Calculated density of states near the Fermi level and distance to the site's neighbours of point defects in crystals that contain vanadium

The table lists the density of states near the Fermi level and distance to the site's neighbours of 20 point defects in crystals that contain vanadium, calculated with PBEsol in the unnamed plane-wave code.

```
crystal    crystal structure                                                                defect  DOS within 0.4 eV of the Fermi level (states/eV per atom)  mean distance to neighbours (Å)
Ti5VO10                 Amm2                                                                 10% N                                                       0.45                             1.98
V2N3                   P-3m1                                            Mo-doped, cell of 35 atoms                                                       0.45                             2.06
V3CrO8                  Cmmm                                            Sc-doped, cell of 24 atoms                                                       0.34                             2.07
Ta2VC3                  Immm                                            Ti-doped, cell of 30 atoms                                                       0.42                             2.16
NbVC2                  P-6m2                                             N-doped, cell of 36 atoms                                                       0.79                             2.17
VO2                 P4_2/mnm                                            Ag-doped, cell of 24 atoms                                                       0.41                             2.19
ZrVN2                  P-3m1  Ti-doped, −4.5% biaxial strain in the (0001) plane, cell of 36 atoms                                                       0.55                             2.22
TiVRuC                 P-3m1                                            Cl-doped, cell of 32 atoms                                                       0.71                             2.24
Mg2VO4                spinel                                                              6.25% Cl                                                       0.36                             2.27
VBrO                       –                                                       12.5% Cl, sheet                                                       0.72                             2.38
V2AuPdS4               P-3m1                                            Ta-doped, cell of 32 atoms                                                       0.39                             2.39
V5S4                    I4/m                                            Ni-doped, cell of 27 atoms                                                       0.59                             2.45
NbVAs2Cl2               P2/m                                            Ru-doped, cell of 24 atoms                                                       0.47                             2.45
ZrV2CN2                 P3m1                                                                 25% S                                                       0.61                             2.58
V5Mo                   P-3m1                                             W-doped, cell of 36 atoms                                                       1.34                             2.60
VRh                   P4/mmm                                             W-doped, cell of 32 atoms                                                       1.04                             2.68
TiV3Al2C2               P3m1                                            Ge-doped, cell of 32 atoms                                                       0.52                             2.80
V3Pt                   Pm-3n                                            Nb-doped, cell of 32 atoms                                                       1.23                             2.81
V3Sn                   Pm-3n                                            Mo-doped, cell of 32 atoms                                                       1.32                             2.86
ZrV2                I4_1/amd   Hf-doped, +2.4% biaxial strain in the (001) plane, cell of 24 atoms                                                       1.80                             3.04
```

Of all entries, Hf-doped ZrV2 has the highest density of states near the Fermi level (1.80 states/eV per atom) and Sc-doped V3CrO8 the lowest (0.34 states/eV per atom). The density of states near the Fermi level and the distance to the site's neighbours tend to rise together: a higher density of states near the Fermi level usually goes with a larger distance to the site's neighbours. The tendency does not hold for N-doped NbVC2 and Ru-doped NbVAs2Cl2. Although the density of states near the Fermi level of N-doped NbVC2, 0.79 states/eV per atom, is higher than that of Ru-doped NbVAs2Cl2, 0.47 states/eV per atom, its distance to the site's neighbours of 2.17 Å is smaller than the 2.45 Å of Ru-doped NbVAs2Cl2. Averaged over the 5 crystals that contain oxygen, the density of states near the Fermi level is 0.46 states/eV per atom. For the rest it is 0.82 states/eV per atom.